The following table summarizes calculated volume per atom and density for 9 crystals of space group P-3m1. The calculations employed SevenNet-0 as implemented in SevenNet 0.13.0. Unlike the other columns, the mean atomic mass is determined by the formula alone and not by the calculations.

| crystal | volume per atom (Å³) | density (g/cm³) | mean atomic mass (u) |
|---|---|---|---|
| TiSi2O6 | 8.48 | 4.4 | 22 |
| Al2Cu | 14.62 | 4.4 | 39 |
| ZnCd2Te3 | 27.25 | 6.8 | 112 |
| LuF3 | 13.76 | 7.0 | 58 |
| Na2PdC2 | 18.38 | 3.2 | 35 |
| CaCd2P2 | 22.86 | 4.7 | 65 |
| LuAlO3 | 10.74 | 7.7 | 50 |
| Hg3Ru9BC2 | 14.30 | 12.0 | 103 |
| SrGa2H2 | 16.21 | 4.7 | 46 |

The density ranges from 3.2 g/cm³ for Na2PdC2 to 12.0 g/cm³ for Hg3Ru9BC2. A higher mean atomic mass is, for the most part, accompanied by a higher density. A counterexample is given by ZnCd2Te3 and LuAlO3. With a mean atomic mass of 112 u, ZnCd2Te3 exceeds LuAlO3 (50 u) in this respect, but its density, 6.8 g/cm³, is lower than the 7.7 g/cm³ found for LuAlO3. Density depends on both mean atomic mass and volume per atom. In the case of ZnCd2Te3 and LuAlO3, the heavier atoms of ZnCd2Te3 are more than offset by its volume per atom of 27.25 Å³, compared with 10.74 Å³ for LuAlO3, so that ZnCd2Te3 is the less dense of the two.